The table below lists the formation energy and mean nearest-neighbour distance of 9 crystals that contain tin, all calculated with r2SCAN in VASP.

| crystal | formation energy (eV/atom) | mean nearest-neighbour distance (Å) |
|---|---|---|
| Si7Sn9 (Cm) | 0.15 | 2.5763 |
| InAg3Au3Sn (P3m1) | -0.06 | 2.9285 |
| ZnNiSn2 (P-3m1) | -0.12 | 2.5696 |
| SnS2 (I-42d) | -0.43 | 2.4111 |
| Sn2Pb3Se3S2 (Cm) | -0.56 | 2.8473 |
| CuSnO2 (P2_1/m) | -0.97 | 1.9764 |
| K2WSnO6 (Fm-3m) | -2.19 | 2.1188 |
| Ba2SnO4 (I4/mmm) | -2.65 | 2.2363 |
| Sr3ZrSn2O9 (Cmmm) | -2.87 | 2.1980 |

Reading down the formation energy column, Si7Sn9 has the highest value at 0.15 eV/atom, and Sr3ZrSn2O9 has the lowest at -2.87 eV/atom. Comparing the columns, crystals with a larger mean nearest-neighbour distance mostly have a higher formation energy as well. A departure from this is found for Sn2Pb3Se3S2 and ZnNiSn2. Although the mean nearest-neighbour distance of Sn2Pb3Se3S2 is larger (2.8473 Å versus 2.5696 Å), its formation energy is lower (-0.56 eV/atom versus -0.12 eV/atom).